Reading a table of mean nearest-neighbour distance, density of states near the Fermi level and work function for films with (001) faces that contain sulfur

We calculated the mean nearest-neighbour distance, density of states near the Fermi level and work function of 10 films with (001) faces that contain sulfur with r2SCAN, running the calculations in the unnamed code. The table gathers the results.

```
crystal,crystal structure,film,mean nearest-neighbour distance (Å),DOS within 0.2 eV of the Fermi level (states/eV per atom),work function (eV)
NbPS(001),Immm,12.0 Å,2.464,0.28,5.3
CoMo2S4(001),C2/m,10.8 Å,2.265,0.69,5.3
CuAsS(001),–,"11 Å, As at the surface",2.216,0.42,5.0
Sn4S5(001),I4/m,8.3 Å,2.659,0.45,4.7
NiSbS(001),P2_13,5.9 Å,2.342,0.59,4.7
Cu4BiAs3S4(001),–,"11 Å, Bi at the surface",2.245,0.36,4.3
LuZrS2(001),–,"11 Å, Zr at the surface",2.641,0.51,3.2
LuScS2(001),–,"11 Å, Sc at the surface",2.606,0.59,2.8
LuS(001),–,"11 Å, Lu at the surface",2.658,0.43,2.6
LuYS2(001),–,"11 Å, Y at the surface",2.685,0.39,2.5
```

Scanning the density of states near the Fermi level column, you will find the largest value for CoMo2S4(001), at 0.69 states/eV per atom, and the smallest for NbPS(001), at 0.28 states/eV per atom. It is worth checking whether density of states near the Fermi level and work function are related. In this table they show no clear connection.